The Young's modulus, longitudinal speed of sound, Poisson's ratio and Debye temperature shown here for 18 crystals of space group C2/m were not measured but calculated, with rigid-ion Morse as implemented in LAMMPS 22 Jul 2025.

| crystal | Young's modulus (GPa) | longitudinal speed of sound (km/s) | Poisson's ratio | elastic Debye temperature (K) |
|---|---|---|---|---|
| Mg2SiGeO6 | 193.06 | 8.153 | 0.34 | 641.5 |
| Mg2Ge3O8 | 156.77 | 7.065 | 0.34 | 533.8 |
| Ca2Ge3O8 | 154.86 | 7.021 | 0.33 | 521.7 |
| MgZnSiO4 | 130.01 | 6.676 | 0.31 | 528.9 |
| Mg4SiSnO8 | 168.74 | 7.575 | 0.31 | 599.1 |
| ScAlO3 | 222.59 | 9.148 | 0.31 | 724.6 |
| Er2Si2O7 | 177.42 | 6.388 | 0.30 | 483.2 |
| Al4SnO8 | 224.87 | 8.256 | 0.30 | 676.8 |
| Zr3GeO8 | 319.61 | 8.798 | 0.30 | 688.2 |
| Si2GeSnO8 | 347.16 | 9.128 | 0.29 | 776.5 |
| Al4GeO8 | 252.10 | 8.968 | 0.29 | 761.8 |
| Mg5ZnSi2O10 | 185.27 | 8.348 | 0.29 | 684.5 |
| Al4SiO8 | 258.08 | 9.604 | 0.29 | 828.9 |
| CaZn3O4 | 171.74 | 5.994 | 0.27 | 508.7 |
| SrCa4O5 | 150.45 | 6.993 | 0.27 | 538.3 |
| Mg3Zn2O5 | 263.55 | 7.926 | 0.25 | 717.7 |
| Mg4Zn3O7 | 264.29 | 7.856 | 0.25 | 711.7 |
| Mg2Si2GeO8 | 206.92 | 8.150 | 0.25 | 712.2 |

Crystals with a higher Debye temperature generally also had a higher longitudinal speed of sound. An exception to this tendency was Mg3Zn2O5: its Debye temperature was higher than that of Mg5ZnSi2O10 (717.7 K against 684.5 K), yet its longitudinal speed of sound was lower (7.926 km/s against 8.348 km/s). Mg4Zn3O7 and Mg2SiGeO6 also departed from the tendency: the Debye temperature of Mg4Zn3O7 was higher (711.7 K compared with 641.5 K), but its longitudinal speed of sound (7.856 km/s) was lower than the longitudinal speed of sound of Mg2SiGeO6 (8.153 km/s). The Debye temperature ranged from 483.2 K for Er2Si2O7 to 828.9 K for Al4SiO8.